Values of lattice parameter a, formation energy and density for crystals of space group I4mm

This table covers 6 crystals of space group I4mm. For each crystal it gives lattice parameter a, formation energy and density, as calculated with PBEsol in the unnamed plane-wave code.

| crystal | a (Å) | formation energy (eV/atom) | density (g/cm³) |
|---|---|---|---|
| RbKNb2O6 | 5.634 | -2.564 | 5.1 |
| Ti2SnPbO6 | 5.390 | -2.374 | 6.6 |
| Zr3HfIn4N8 | 4.547 | -0.797 | 8.7 |
| ZrHf3In4N8 | 4.531 | -0.780 | 10.3 |
| BaPtSi3 | 4.383 | -0.707 | 7.2 |
| ThOsSi3 | 4.215 | -0.721 | 9.6 |

The table shows a tendency. As the formation energy grows, the lattice parameter a mostly falls. The tendency fails for BaPtSi3 and ThOsSi3. The formation energy is -0.707 eV/atom for BaPtSi3 and -0.721 eV/atom for ThOsSi3. The lattice parameter a is 4.383 Å for BaPtSi3 and 4.215 Å for ThOsSi3, so that of BaPtSi3 is larger. At 5.634 Å, RbKNb2O6 has the largest lattice parameter a in the table. At the other end stands ThOsSi3, with 4.215 Å.

A calculated crystal need not be one that can be made. Several of these exist only on paper.